Using GPAW and PBE, we obtained the density of states near the Fermi level, Fermi velocity and density of 8 crystals of three elements, listed in the table that follows.

```
crystal                DOS within 0.2 eV of the Fermi level (states/eV per atom)  mean Fermi velocity (×10⁵ m/s)  density (g/cm³)
HfTiGe2 (R-3m)                                                              0.28                             3.9             8.20
AlInAu (half-Heusler)                                                       0.31                            11.7             8.71
Hg2SbBr (P3m1)                                                              0.35                             6.7             7.65
Ni2HgSi (P4/mmm)                                                            0.35                             6.1            10.59
Hg2TeSe (Amm2)                                                              0.36                             5.7             8.71
HfTiSi2 (Cmmm)                                                              0.54                             3.9             7.21
BaAlGa (P-6m2)                                                              0.67                             3.1             4.25
HfNbN2 (P3m1)                                                               0.70                             2.8             8.81
```

The Fermi velocity and the density vary largely independently of each other across the table. The 3 crystals that contain mercury have a mean density of 8.98 g/cm³, compared with 7.44 g/cm³ for the rest.